### Table of density of states near the Fermi level, mean nearest-neighbour distance and surface energy for films with (010) faces that contain platinum

Below are 7 films with (010) faces that contain platinum with their density of states near the Fermi level, mean nearest-neighbour distance and surface energy, all computed with PBEsol using Quantum ESPRESSO.

```
crystal       crystal structure    film  DOS within 0.2 eV of the Fermi level (states/eV per atom)  mean nearest-neighbour distance (Å)  surface energy (J/m²)
Cu3Pt(010)                 C2/m   6.8 Å                                                      0.413                                 2.49                  2.044
Pt2SiGe(010)             Pmc2_1  18.0 Å                                                      0.371                                 2.42                  1.937
NiPtGe2(010)             Pmc2_1   6.0 Å                                                      0.622                                 2.39                  1.887
ScTaPt2(010)               Amm2   8.7 Å                                                      0.452                                 2.65                  1.876
PtIrSi2(010)             P2_1/m   3.5 Å                                                      0.504                                 2.35                  1.667
PdPtGe2(010)             Pmn2_1   5.7 Å                                                      0.522                                 2.48                  1.516
PtSi(010)                  Pnma   3.6 Å                                                      0.622                                 2.42                  1.392
```

On the whole, the surface energy is lower for crystals whose density of states near the Fermi level is higher. Not every pair fits. Although the density of states near the Fermi level of NiPtGe2(010) is higher than that of PtIrSi2(010) (0.622 states/eV per atom, 0.504 states/eV per atom), its surface energy, 1.887 J/m², is higher than the 1.667 J/m² of PtIrSi2(010).